The density of states near the Fermi level, surface energy and work function of 11 films that contain tungsten were obtained from LDA calculations performed with the unnamed code and are collected in the table.

```
crystal	crystal structure	film	DOS within 0.2 eV of the Fermi level (states/eV per atom)	surface energy (J/m²)	work function (eV)
WMo2C3(11-20)	P-6m2	5.8 Å	0.572	4.075	4.69
TaW(100)	Cmmm	11.1 Å	1.074	3.935	4.31
NbWCN(010)	Cm	5.8 Å	0.650	3.729	4.51
TiWC2(11-20)	R-3m	7.6 Å	0.512	3.657	4.44
WMo2(10-10)	CdI2 type	11.5 Å	0.691	3.483	4.38
TiW(100)	Cmmm	6.3 Å	1.682	3.149	4.06
WMoN2(11-20)	P3m1	4.2 Å	0.480	2.937	4.41
HfWN2(11-20)	P-6m2	5.8 Å	0.621	2.891	4.33
WMoSi4(100)	Cmmm	9.0 Å	0.455	2.560	4.52
WSiGe(010)	Cmmm	8.0 Å	0.461	2.107	4.60
Ti5WC6(100)	C2/m	12.8 Å	0.242	2.050	4.35
```

A higher density of states near the Fermi level is, in most cases, accompanied by a higher surface energy. TiW(100) goes against this: its density of states near the Fermi level is higher than that of WMo2C3(11-20) (1.682 states/eV per atom against 0.572 states/eV per atom), yet its surface energy is lower (3.149 J/m² against 4.075 J/m²).